PBE calculations in VASP 6.6.1 gave the distance to the site's neighbours and substitution energy listed here for 10 point defects in crystals that contain manganese.

| crystal | crystal structure | defect | mean distance to neighbours (Å) | substitution energy (eV) |
|---|---|---|---|---|
| MnCr2S4 | spinel | Al-doped, cell of 28 atoms | 2.304 | -0.53 |
| MnSe | NiAs type | Co-doped, cell of 36 atoms | 2.627 | 1.10 |
| MnSiO4 | Cmmm | Al-doped, cell of 36 atoms | 1.892 | -2.25 |
| LiNbMnO4 | P4_322 | N-doped, cell of 28 atoms | 1.870 | 3.54 |
| MnO2 | P4_2nm | N-doped, cell of 36 atoms | 1.866 | 3.42 |
| Mn2ZnSe4 | I4_1/amd | Cu-doped, cell of 28 atoms | 2.422 | 0.51 |
| Li2NbMn3O8 | C2/m | Mg-doped, cell of 28 atoms | 2.098 | -2.36 |
| Nb2MnCoSb2 | R3m | Ni-doped, cell of 24 atoms | 2.627 | 0.79 |
| CaMn2Sb2 | P-3m1 | Pb-doped, cell of 30 atoms | 2.767 | 1.33 |
| NbMnO4 | Cmmm | Hf-doped, cell of 24 atoms | 2.066 | -5.29 |

Pb-doped CaMn2Sb2 has the largest distance to the site's neighbours in the table, 2.767 Å, and N-doped MnO2 the smallest distance to the site's neighbours, 1.866 Å. In this table, distance to the site's neighbours and substitution energy show no clear relation. Similar distance to the site's neighbours does not mean similar substitution energy: Al-doped MnSiO4 and N-doped LiNbMnO4 have 1.892 Å and 1.870 Å, but -2.25 eV and 3.54 eV. Averaged over the 5 crystals that contain oxygen, the distance to the site's neighbours is 1.958 Å. For the others it is 2.549 Å.